The values in the table were not taken from experiment but calculated with rSCAN in VASP: they gave the net spin moments per atom of 6 crystals that contain germanium. Before these calculations, the crystal structures had been relaxed with r2SCAN. The mean atomic mass needed no calculation of the kind described above, since it followed from the formula alone.

```
crystal    structure  mean atomic mass (u)  net moment per atom (μB)
FeGePb      P4_2/mcm                111.89                      0.87
V3Ge        P6_3/mmc                 56.36                      0.27
FeGePb          Ima2                111.89                      0.84
In2CuGeO6      P-6m2                 46.18                      0.12
FeGePb        P4/mbm                111.89                      0.84
FeGePb          Pbcm                111.89                      0.82
```

The table showed a tendency for the net spin moment per atom to be larger in crystals whose mean atomic mass was higher.